**Distance to the site's neighbours and change in volume per atom for a set of antimony-doped crystals**

I ran r2SCAN+rVV10 calculations in the unnamed code for 8 antimony-doped crystals, and the table below gives the distance to the site's neighbours and change in volume per atom that came out of them.

```
crystal	crystal structure	defect	mean distance to neighbours (Å)	change in volume (%)
Sn3O4	P2_1/c	Sb-doped, cell of 28 atoms	2.02	-2.33
Mg2ZnSn5O8	Pmm2	Sb-doped, cell of 32 atoms	2.07	2.48
AlP	zinc blende	Sb-doped, cell of 54 atoms	2.56	1.35
Fe3Ge	Cu3Au type	Sb-doped, cell of 32 atoms	2.65	1.89
W	bcc	Sb-doped, cell of 32 atoms	2.80	0.50
Nb	bcc	Sb-doped, cell of 54 atoms	2.91	0.17
LiInSe2	I4_1/amd	Sb-doped, cell of 32 atoms	2.95	1.61
Bi2Te2S	R-3m	Sb-doped, cell of 35 atoms	2.98	-1.13
```

Of all the crystals in the table, Sb-doped Mg2ZnSn5O8 has the largest change in volume per atom, at 2.48 %, while Sb-doped Sn3O4 has the smallest, at −2.33 %. In this set of crystals, knowing the distance to the site's neighbours tells you little about the change in volume per atom.